Below are density and volume per atom of 10 crystals of three elements, all computed with PBEsol in VASP.

| crystal | density (g/cm³) | volume per atom (Å³) |
|---|---|---|
| HgCdTe2 (Pmn2_1) | 6.85 | 34.5 |
| GaInSb2 (Pm) | 5.63 | 31.6 |
| Al3Ga4As7 (R3m) | 4.60 | 22.8 |
| Ag2BrCl (Amm2) | 6.50 | 21.2 |
| YTaMo4 (F-43m) | 10.15 | 17.8 |
| KSnO3 (P4mm) | 4.13 | 16.6 |
| GdMgCo4 (F-43m) | 8.37 | 13.8 |
| NiSiGe (P6_3/mmc) | 6.43 | 13.7 |
| Ge3SnO8 (C222) | 5.69 | 11.3 |
| ZrMo5N6 (P-3m1) | 8.90 | 10.2 |

Volume per atom ranges from 10.2 Å³ for ZrMo5N6 to 34.5 Å³ for HgCdTe2. In this table, density and volume per atom show no clear relation. The density follows from the mean atomic mass over the volume per atom, times 1.6605 to convert from u/Å³ to g/cm³. GaInSb2 and Ge3SnO8 have nearly the same density (5.63 g/cm³ and 5.69 g/cm³) but clearly different volumes per atom (31.6 Å³ and 11.3 Å³).